### Films that contain carbon: calculated surface energy and mean nearest-neighbour distance

I ran SevenNet-0 calculations in SevenNet for 13 films that contain carbon, and the table gives the resulting surface energy and mean nearest-neighbour distance.

```
crystal          crystal structure    film  surface energy (J/m²)  mean nearest-neighbour distance (Å)
MgCO3(110)                    Pnma   4.7 Å                   0.53                                 1.42
HfTaC2(11-20)                 R-3m   9.6 Å                   2.90                                 2.18
TiMoC(11-20)                  P3m1   6.0 Å                   2.59                                 2.04
ZrHf2CN2(010)                 Imm2   6.8 Å                   1.42                                 2.26
HfSi4C5(100)                   I-4   7.1 Å                   3.36                                 1.87
GeC5(11-20)                   P3m1   4.1 Å                   0.44                                 1.53
Hf2CN(10-10)                 P-3m1   5.5 Å                   2.02                                 2.23
TaVC2(110)                  P4/mmm  10.9 Å                   1.37                                 2.11
Hf2TaC3(001)                I4/mmm  13.6 Å                   1.59                                 2.23
Ti6CN5(001)                   Cmmm  19.2 Å                   1.48                                 2.10
VC(001)                  rock salt   4.1 Å                   1.52                                 1.97
Ta2C(11-20)                   R-3m   6.2 Å                   3.02                                 2.11
Hf2TiCN2(11-20)               P3m1   6.3 Å                   2.42                                 2.07
```

I could not see any clear link between the surface energy and the mean nearest-neighbour distance in these results. The surface energy ranged from 0.44 J/m² for GeC5(11-20) up to 3.36 J/m² for HfSi4C5(100).